### Table of crystals with the cubic perovskite structure that contain boron with volume per atom and density

For 12 crystals with the cubic perovskite structure that contain boron I calculated the volume per atom and density with PBE, using VASP, and collected the results in the table below. Keep in mind that the mean atomic mass comes from the formula, not from the calculations.

```
crystal,mean atomic mass (u),volume per atom (Å³),density (g/cm³)
LiBH3,4.15,5.88,1.2
LiBC3,10.76,8.03,2.2
CrSiB3,22.50,11.55,3.2
AlFeB3,23.05,11.02,3.5
CsBH3,29.35,10.85,4.5
ScBS3,30.39,15.19,3.3
NbSiB3,30.68,11.44,4.5
CrCdB3,39.37,16.27,4.0
WSiB3,48.87,11.22,7.2
MnIrB3,55.92,13.53,6.9
AuBCl3,62.83,25.55,4.1
RhBSe3,70.13,16.64,7.0
```

The largest volume per atom in the table belongs to AuBCl3 (25.55 Å³). The smallest belongs to LiBH3 (5.88 Å³). Volume per atom and mean atomic mass broadly move in the same direction in this set: a larger volume per atom tends to come with a higher mean atomic mass. ScBS3 and WSiB3 go against the trend. The volume per atom is larger for ScBS3 (15.19 Å³ versus 11.22 Å³), but the mean atomic mass of ScBS3 (30.39 u) is lower than that of WSiB3 (48.87 u). We see the same kind of exception with CrSiB3 and CsBH3. Although the volume per atom of CrSiB3 is larger (11.55 Å³ against 10.85 Å³), its mean atomic mass is lower: 22.50 u for CrSiB3 versus 29.35 u for CsBH3.